Computed densities of selected crystals that contain sulfur

The densities given here for 16 crystals that contain sulfur are calculated values (LDA, SIESTA 5.4.2). Values of the mean atomic mass were obtained from the formula, not from the calculations. The slight underestimate of volumes that is usual for LDA leads to densities slightly above measured ones.

```
crystal     structure  density (g/cm³)  mean atomic mass (u)
ZrSnTeS3         P3m1              5.1                  72.3
ZrS2         P4_2/nmc              4.4                  51.8
BaSO3          P2_1/m              4.8                  43.5
TaW3S8             Cm              8.1                  82.4
Zr2SeS           Imm2              6.7                  73.4
V2NiS4           C2/m              4.9                  41.3
Ag4SO           P-43m              6.5                  79.9
Zn2CdSe2S        P3m1              5.3                  72.2
Bi4Te4SeS        C2/m              7.8                 145.7
Pb2SeS            P-1              8.2                 131.4
MgPb2S3         P-3m1              6.5                  89.1
GeBi2Te2S2        R3m              7.3                 115.7
ZrTaS4          P-6m2              5.7                  66.7
TaWSn2S8         P3m1              6.2                  71.6
Sn2TeSeS2          Cm              5.7                  84.7
ZrPtSe2S2        C2/m              7.0                  84.7
```

- The density tends to increase with the mean atomic mass: crystals whose mean atomic mass is higher mostly have a higher density.
- Sn2TeSeS2 and Zr2SeS do not follow this trend. Sn2TeSeS2 has the higher mean atomic mass (84.7 u against 73.4 u), but its density is lower (5.7 g/cm³ against 6.7 g/cm³).
- Sn2TeSeS2 is the less dense of the two although its atoms are heavier, because its volume per atom is larger (24.7 Å³ against 18.2 Å³ for Zr2SeS).
- ZrSnTeS3 and Zr2SeS have nearly the same mean atomic mass (72.3 u and 73.4 u) but clearly different values of density (5.1 g/cm³ and 6.7 g/cm³).
- The highest density in the table is found for Pb2SeS, with 8.2 g/cm³. The lowest density is that of ZrS2, with 4.4 g/cm³.